Calculated density and volume per atom of crystals that contain lead

Collected here are the density and volume per atom of 10 crystals that contain lead, as obtained from PBEsol calculations in VASP. Unlike the other columns, the mean atomic mass is not calculated but follows directly from the formula.

```
crystal   structure  density (g/cm³)  volume per atom (Å³)  mean atomic mass (u)
CsPbBr3        R-3m              4.8                  40.5                   116
CsPbP        P4/nmm              5.9                  34.6                   124
Sr2PbSe3      P-3m1              5.8                  29.5                   103
SnPb3Se4      Pm-3m              7.9                  27.9                   132
Pb2S3         Pm-3m              6.4                  26.4                   102
PbS       NiAs type              7.6                  26.0                   120
NbPb         P4/mmm             11.9                  21.0                   150
PbF2           Pnma              8.6                  15.7                    82
PbZrO3         Amm2              8.0                  14.5                    69
MgPbO2       P4/mmm              8.3                  13.2                    66
```

At one end of the range lies NbPb, with a density of 11.9 g/cm³. At the other lies CsPbBr3, with 4.8 g/cm³. A tendency can be seen for the volume per atom to be smaller in crystals whose density is higher. Against this trend, NbPb has a higher density than PbZrO3 (11.9 g/cm³ and 8.0 g/cm³), but a volume per atom that is larger, 21.0 Å³ as opposed to 14.5 Å³. Since density is mean atomic mass divided by volume per atom, a larger volume can be offset by heavier atoms. This is what happens for NbPb, whose atoms average 150 u against 69 u for PbZrO3, which makes NbPb the denser crystal. For SnPb3Se4, the density is 7.9 g/cm³ and the volume per atom is 27.9 Å³. For PbZrO3, the density is nearly the same at 8.0 g/cm³, while the volume per atom is clearly different at 14.5 Å³.